# Computed minimum direct gap and effective electron mass for crystals that contain oxygen

Listed below are the minimum direct gap and effective electron mass of 6 crystals that contain oxygen. All values were calculated with r2SCAN+SOC in VASP. The structures had been relaxed with PBEsol before these calculations.

| crystal | minimum direct gap (eV) | electron mass (mₑ) |
|---|---|---|
| SiO2 (I4_1/amd) | 7.72 | 0.4 |
| HfO2 (I4_1/amd) | 5.24 | 0.6 |
| ZrO2 (I4_1/amd) | 4.70 | 0.6 |
| GeO2 (I4_1/amd) | 3.62 | 0.3 |
| SnO2 (I4_1/amd) | 2.54 | 0.2 |
| LaCu2BiSe2O2 (P4mm) | 0.45 | 0.2 |

SiO2 has the largest minimum direct gap in the table (7.72 eV), and LaCu2BiSe2O2 has the smallest minimum direct gap (0.45 eV). In general, the minimum direct gap is larger for crystals whose effective electron mass is larger. ZrO2 runs against this tendency: its effective electron mass is larger than that of SiO2 (0.6 mₑ vs. 0.4 mₑ), but its minimum direct gap is smaller (4.70 eV vs. 7.72 eV).